HSE06 calculations in the unnamed plane-wave code supplied the distance to the site's neighbours, change in volume per atom and density of states near the Fermi level of the 11 point defects in crystals that contain vanadium in the following table.

```
crystal    crystal structure                      defect  mean distance to neighbours (Å)  change in volume (%)  DOS within 0.4 eV of the Fermi level (states/eV per atom)
V3Ni                   Pm-3n  Ti-doped, cell of 32 atoms                            2.714                   0.7                                                       0.77
V3Ge                   Pm-3n  As-doped, cell of 32 atoms                            2.623                  −0.4                                                       0.83
V                        bcc  Bi-doped, cell of 32 atoms                            2.755                   2.5                                                       0.98
VRh                   P4/mmm  Mo-doped, cell of 32 atoms                            2.640                   0.8                                                       0.70
V5S4                    I4/m   C-doped, cell of 27 atoms                            2.151                  −1.6                                                       0.38
VRu                CsCl type  Ti-doped, cell of 32 atoms                            2.592                   1.3                                                       0.79
V3Sn                   Pm-3n                    4.17% Mo                            2.865                   0.4                                                       0.83
V5Mo                   P-3m1  Hf-doped, cell of 36 atoms                            2.743                   2.2                                                       0.90
V3Ir                   Pm-3n  Co-doped, cell of 32 atoms                            2.605                  −1.0                                                       0.43
VIr                   P4/mmm  Ta-doped, cell of 32 atoms                            2.753                   1.3                                                       0.70
VMo4Si2Ge             I4/mcm  Zn-doped, cell of 32 atoms                            2.615                   0.0                                                       0.43
```

On the whole, the distance to the site's neighbours is larger where the density of states near the Fermi level is higher. The tendency fails for As-doped V3Ge relative to Ta-doped VIr: the density of states near the Fermi level is higher for As-doped V3Ge (0.83 states/eV per atom, as against 0.70 states/eV per atom), whereas the distance to the site's neighbours is smaller (2.623 Å, as against 2.753 Å).